The table gives calculated values of the band gaps for 14 crystals that contain tellurium. The calculations were done in VASP with r2SCAN+D3(BJ). The crystal structures used here had been relaxed beforehand with a different method, PBE. The mean atomic mass in the table is not a result of the calculations. It follows directly from the formula of each crystal.

```
crystal         structure  band gap (eV)  mean atomic mass (u)
Li2Te        antifluorite           2.94                 47.16
ZnGa2Te4              I-4           1.40                102.18
Lu4Te3O3               Cm           1.34                113.07
Mg2Cd3HgTe6            Cm           1.22                112.67
Mg6HgTe7              R3m           1.13                 88.54
Mg2Cd2HgTe5          P3m1           0.62                111.20
BiSb3Te5Se             Cm           0.55                129.12
Al2TeC                R3m           0.37                 48.39
AgInTe2           P-42_1m           0.00                119.47
Ag2Te              P2_1/c           0.00                114.45
In2TeC                R3m           0.00                 92.31
In6Te2C3S              Cm           0.00                 84.35
In6TeC3S2              Cm           0.00                 76.39
Li2Mg3As2Te        P4/mmm           0.00                 45.53
```

For this set of crystals, the band gap does not follow the mean atomic mass in any obvious way. The mean band gap is 0.00 eV for the 4 crystals that contain indium and 0.96 eV for the others. Mg2Cd3HgTe6 and Ag2Te have nearly the same mean atomic mass (112.67 u and 114.45 u), but their band gap is clearly different, 1.22 eV for Mg2Cd3HgTe6 and 0.00 eV for Ag2Te.